## Effective hole mass and mean nearest-neighbour distance in crystals of space group C2/m, calculated values

For 8 crystals of space group C2/m, the table gives the effective hole mass and mean nearest-neighbour distance as calculated with PBE using Quantum ESPRESSO 7.5. No calculation is needed for the mean atomic mass, which the formula fixes.

| crystal | hole mass (mₑ) | mean atomic mass (u) | mean nearest-neighbour distance (Å) |
|---|---|---|---|
| Mg4ZnO5 | 1.25 | 24 | 2.1249 |
| SiGeSn2O8 | 1.47 | 39 | 1.8779 |
| Al2O3 | 4.49 | 20 | 1.8004 |
| Sc3In2N5 | 0.50 | 43 | 2.2541 |
| Mg4ZnS5 | 0.64 | 32 | 2.5877 |
| Y6ScInN8 | 0.51 | 50 | 2.3909 |
| Mg4ZnSe5 | 0.53 | 56 | 2.7228 |
| MgGeO2 | 1.45 | 32 | 1.9432 |

A larger effective hole mass mostly goes with a smaller mean nearest-neighbour distance. Compared with Sc3In2N5, Mg4ZnS5 has the larger effective hole mass (0.64 mₑ against 0.50 mₑ) and still the larger mean nearest-neighbour distance (2.5877 Å against 2.2541 Å). The 4 crystals that contain oxygen have a mean effective hole mass of 2.17 mₑ. The others average 0.55 mₑ. At 4.49 mₑ, the effective hole mass of Al2O3 is the largest in the table. That of Sc3In2N5, at 0.50 mₑ, is the smallest. Down one group of the periodic table, the effective hole mass falls at every step: Mg4ZnO5 1.25 mₑ, Mg4ZnS5 0.64 mₑ, Mg4ZnSe5 0.53 mₑ.